We calculated the minimum optical phonon frequency and isotopically pure lattice thermal conductivity at 300 K of 10 crystals that contain nitrogen. The method was PBEsol, and the runs were done in GPAW.

| crystal | structure | min. optical phonon at Γ (cm⁻¹) | lattice thermal conductivity at 300 K, single isotopes (W/(m K)) |
|---|---|---|---|
| ZnSiN2 | R-3m | 103.56 | 13.1 |
| InAlN2 | P3m1 | 142.63 | 89.6 |
| AlBAsN | R3m | 151.27 | 140.8 |
| MgGeN2 | P3m1 | 152.97 | 65.2 |
| AlBPN | P3m1 | 177.73 | 197.6 |
| Si2N2O | Cmc2_1 | 180.44 | 74.5 |
| CdCN2 | R-3m | 192.73 | 6.4 |
| AlN | wurtzite | 233.25 | 308.4 |
| BNO4 | I-4 | 304.94 | 74.5 |
| MgBe2N2 | P-3m1 | 323.46 | 43.2 |

In the table, AlN has the highest isotopically pure lattice thermal conductivity at 300 K. That value is 308.4 W/(m K). At the other end sits CdCN2, with 6.4 W/(m K). Now compare the minimum optical phonon frequency with the isotopically pure lattice thermal conductivity at 300 K. In this table there is no clear relation between them.